# Computed mean nearest-neighbour distance and density of states near the Fermi level across crystals with the rock-salt structure

Calculations with rev-vdW-DF2 in CP2K 2026.2 gave the mean nearest-neighbour distance and density of states near the Fermi level of 15 crystals with the rock-salt structure, which are listed here. The mean atomic mass is derived from the formula of each crystal and is not a calculated quantity.

\begin{tabular}{lrrr}
\hline
crystal & mean nearest-neighbour distance (Å) & DOS within 0.2 eV of the Fermi level (states/eV per atom) & mean atomic mass (u) \\
\hline
ScN & 2.248 & 0.024 & 29 \\
LuN & 2.362 & 0.040 & 94 \\
YP & 2.828 & 0.104 & 60 \\
YAs & 2.906 & 0.110 & 82 \\
ScP & 2.648 & 0.125 & 38 \\
ScAs & 2.735 & 0.134 & 60 \\
TiC & 2.162 & 0.147 & 30 \\
LuBi & 3.106 & 0.150 & 192 \\
ScBi & 3.021 & 0.199 & 127 \\
CdO & 2.381 & 0.265 & 64 \\
HfN & 2.255 & 0.305 & 96 \\
NbC & 2.245 & 0.370 & 52 \\
TiN & 2.118 & 0.421 & 31 \\
YS & 2.752 & 0.447 & 60 \\
MoN & 2.169 & 0.858 & 55 \\
\hline
\end{tabular}

The mean atomic mass is mostly higher where the mean nearest-neighbour distance is larger, though not in every case. The tendency does not hold for YP and HfN. The mean nearest-neighbour distance of YP is larger, 2.828 Å against 2.255 Å, but its mean atomic mass, 60 u, is lower than that of HfN, 96 u. In the series ScN 2.248 Å, ScP 2.648 Å, ScAs 2.735 Å, one element is replaced by the next one down its group, and the mean nearest-neighbour distance rises at each step. The mean nearest-neighbour distance of ScN (2.248 Å) is close to that of HfN (2.255 Å), whereas the mean atomic mass differs markedly, at 29 u and 96 u. At 3.106 Å, the mean nearest-neighbour distance of LuBi is the largest in the set. That of TiN, 2.118 Å, is the smallest.